Crystals of four elements and their calculated bulk modulus and Young's modulus

We computed the bulk modulus and Young's modulus of 7 crystals of four elements with MACE-MPA-0 in MACE. The values are listed below.

```
crystal      structure  bulk modulus (GPa)  Young's modulus (GPa)
Mg3Zn2CdO6          P1                 108                  95.75
Co2Pt5RuSi8         Cm                 190                 205.68
CaTiAl2O6       P4/mmm                 187                 286.05
Sr3CaPtO6         R-3c                  99                 130.68
Sr2TiRuO6        Fm-3m                 161                 180.38
Zr2InCuAu         Cmmm                 101                  89.21
Hf4CS2N           P312                 171                 252.12
```

In most cases, a higher bulk modulus goes together with a higher Young's modulus. The trend does not hold for Mg3Zn2CdO6 and Sr3CaPtO6. Although Mg3Zn2CdO6 has the higher bulk modulus of the two (108 GPa against 99 GPa), its Young's modulus is lower than that of Sr3CaPtO6 (95.75 GPa against 130.68 GPa).

The bulk modulus hardly distinguishes Co2Pt5RuSi8 (190 GPa) from CaTiAl2O6 (187 GPa), but the Young's modulus does: 205.68 GPa against 286.05 GPa. Among the crystals in the table, CaTiAl2O6 has the highest Young's modulus (286.05 GPa) and Zr2InCuAu has the lowest Young's modulus (89.21 GPa). These calculations say nothing about whether each crystal can be made. Some of them exist only on paper so far.